### Results for crystals of space group R3m: formation energy and effective electron mass

The formation energy and effective electron mass of 17 crystals of space group R3m were computed with CP2K, using LDA, and are shown in the following table. The mean atomic mass column needs no calculation, since it follows from the formula alone.

```
crystal       mean atomic mass (u)  formation energy (eV/atom)  electron mass (mₑ)
Cd5Se4S                       91.0                      -0.554                0.04
Zn4HgTe5                     110.0                      -0.354                0.06
MgAlGa3CdSe8                  71.8                      -0.631                0.07
Zn3CdSe3S                     72.2                      -0.685                0.09
Zn2Cd5S7                      65.5                      -0.718                0.11
CaZnSeS                       54.1                      -1.276                0.14
AlBiTeSe2                    104.3                      -0.416                0.21
ZnAlInO4                      38.7                      -2.305                0.26
MgAlGa3CdO8                   35.8                      -2.332                0.27
MgPbSe2                       97.4                      -0.731                0.29
SiPbAsP                       85.3                       0.060                0.31
B5Sb2P3                       39.0                       0.018                0.31
SnPbSeC                      104.2                       0.618                0.32
Al8P7N                        27.9                      -0.641                0.34
Ga3B2P5                       38.6                      -0.198                0.34
ZnPbTeSe                     119.8                      -0.296                0.40
MgAlGa3CdS8                   45.0                      -0.929                0.51
```

The effective electron mass ranges from 0.04 mₑ for Cd5Se4S to 0.51 mₑ for MgAlGa3CdS8. In this table, the effective electron mass and the mean atomic mass show no clear relation. The mean effective electron mass is 0.33 mₑ for the 4 crystals that contain lead and 0.21 mₑ for all others. It should be remembered that not all of these crystals need be makeable. The calculations do not decide this, and some exist only on paper.